The table below lists the transverse speed of sound, Poisson's ratio and Young's modulus of 14 crystals of space group Cm, calculated with GFN1-xTB in tblite.

| crystal | transverse speed of sound (km/s) | Poisson's ratio | Young's modulus (GPa) |
|---|---|---|---|
| Si5GeSnC3 | 3.64 | 0.2981 | 135.36 |
| Al6SbAsP4 | 3.28 | 0.2959 | 85.32 |
| Al3Ga3AsP5 | 3.26 | 0.2666 | 88.29 |
| Si3Ge3SnC | 3.02 | 0.3120 | 106.75 |
| Si3Ge2Sn | 2.97 | 0.2972 | 91.73 |
| Al5As4P | 2.89 | 0.3076 | 78.45 |
| Al3Ga3As4P2 | 2.83 | 0.2833 | 82.87 |
| ScGa5N6 | 2.74 | 0.3264 | 106.90 |
| AlGa6As5P2 | 2.58 | 0.2785 | 76.62 |
| Al2GaAs3 | 2.58 | 0.3036 | 74.43 |
| Al2Ga3InAs5P | 2.38 | 0.2995 | 68.63 |
| Si2Ge4SnPb | 2.31 | 0.3111 | 74.71 |
| AlGa3In2P6 | 2.28 | 0.3379 | 59.55 |
| SiGe4Sn5 | 2.07 | 0.3410 | 62.01 |

Crystals with a higher Young's modulus tend to have a higher transverse speed of sound as well. ScGa5N6 and Al6SbAsP4 run against this tendency. ScGa5N6 has the higher Young's modulus of the two (106.90 GPa against 85.32 GPa), yet its transverse speed of sound is lower (2.74 km/s against 3.28 km/s). Averaged over the 8 crystals that contain aluminium, the Young's modulus is 76.77 GPa. For the others the average is 96.24 GPa.